# Maximum gap near the Fermi level and distance to the site's neighbours of point defects in crystals that contain zirconium

The table below holds calculated values of maximum gap near the Fermi level and distance to the site's neighbours for 12 point defects in crystals that contain zirconium. All of them come from PBEsol runs in VASP.

<table>
<tr><th>crystal</th><th>crystal structure</th><th>defect</th><th>max. gap near the Fermi level (eV)</th><th>mean distance to neighbours (Å)</th></tr>
<tr><td>Li2ZrTeO6</td><td>R3</td><td>Se-doped, cell of 40 atoms</td><td>2.132</td><td>1.8280</td></tr>
<tr><td>Ba2Zr7O16</td><td>R-3</td><td>Hf-doped, cell of 25 atoms</td><td>3.793</td><td>2.0885</td></tr>
<tr><td>ZrHfN2Cl2</td><td>–</td><td>Ti-doped, sheet, cell of 24 atoms</td><td>1.892</td><td>1.9902</td></tr>
<tr><td>Zr3Ge3N8</td><td>R-3m</td><td>16.7% Nb</td><td>1.175</td><td>1.9748</td></tr>
<tr><td>Zr2HfTiO8</td><td>P-42m</td><td>La-doped, cell of 24 atoms</td><td>3.262</td><td>2.4468</td></tr>
<tr><td>Sr2ZrTiO6</td><td>I4/m</td><td>Ca-doped, cell of 40 atoms</td><td>2.711</td><td>2.8059</td></tr>
<tr><td>Zr3SiGe2N8</td><td>Imm2</td><td>Bi-doped, cell of 28 atoms</td><td>0.629</td><td>2.3355</td></tr>
<tr><td>ZrO2</td><td>P4_2/nmc</td><td>Pb-doped, cell of 24 atoms</td><td>2.649</td><td>2.1052</td></tr>
<tr><td>ZrTiO4</td><td>I-4m2</td><td>Pd-doped, cell of 30 atoms</td><td>1.366</td><td>2.0076</td></tr>
<tr><td>Ba3ZrSn2O9</td><td>P4/mmm</td><td>Sr-doped, cell of 30 atoms</td><td>1.500</td><td>2.9064</td></tr>
<tr><td>ZrTiPb2O6</td><td>I4mm</td><td>V-doped, cell of 40 atoms</td><td>1.231</td><td>2.0019</td></tr>
<tr><td>ZrSn3S8</td><td>R-3m</td><td>16.7% Ga</td><td>0.534</td><td>2.4872</td></tr>
</table>

Knowing the distance to the site's neighbours tells us little about the maximum gap near the Fermi level here.